**Crystals of space group Pm that contain nitrogen: lattice parameter b, bulk modulus, shear modulus and mean nearest-neighbour distance**

Using UPET with PET-OMat-S+D3(BJ), lattice parameter b, bulk modulus, shear modulus and mean nearest-neighbour distance were computed for 8 crystals of space group Pm that contain nitrogen, and these values make up the table below.

```
crystal	b (Å)	bulk modulus (GPa)	shear modulus (GPa)	mean nearest-neighbour distance (Å)
Si5GeN8	2.9389	226.8	108	1.7400
Sc6AlInN8	3.1576	205.5	140	2.1947
Si4GeSnN8	3.0162	183.8	76	1.7605
ScAlIn4N6	3.2220	178.0	101	2.2125
ScAlGa2N4	3.2431	169.5	80	1.9345
Si5SnN8	2.9871	169.2	85	1.7519
SiGe3Sn2N8	3.1651	111.0	52	1.8437
Y3Al3InSbN8	3.3569	104.5	50	1.9839
```

Reading down the column, Y3Al3InSbN8 has the largest lattice parameter b, 3.3569 Å, and Si5GeN8 the smallest, 2.9389 Å. Next, set mean nearest-neighbour distance against lattice parameter b. On the whole, the crystals with a larger mean nearest-neighbour distance are those with a larger lattice parameter b.

Compare Sc6AlInN8 with ScAlGa2N4. With 2.1947 Å against 1.9345 Å, Sc6AlInN8 has the larger mean nearest-neighbour distance, and still its lattice parameter b is smaller: 3.1576 Å against 3.2431 Å. Turning to ScAlIn4N6 and Y3Al3InSbN8, we meet another exception. The mean nearest-neighbour distance is larger for ScAlIn4N6 (2.2125 Å) than for Y3Al3InSbN8 (1.9839 Å), yet the lattice parameter b of ScAlIn4N6 is smaller, at 3.2220 Å compared with 3.3569 Å for Y3Al3InSbN8. The 4 crystals that contain silicon have a mean lattice parameter b of 3.0268 Å. The others average 3.2449 Å.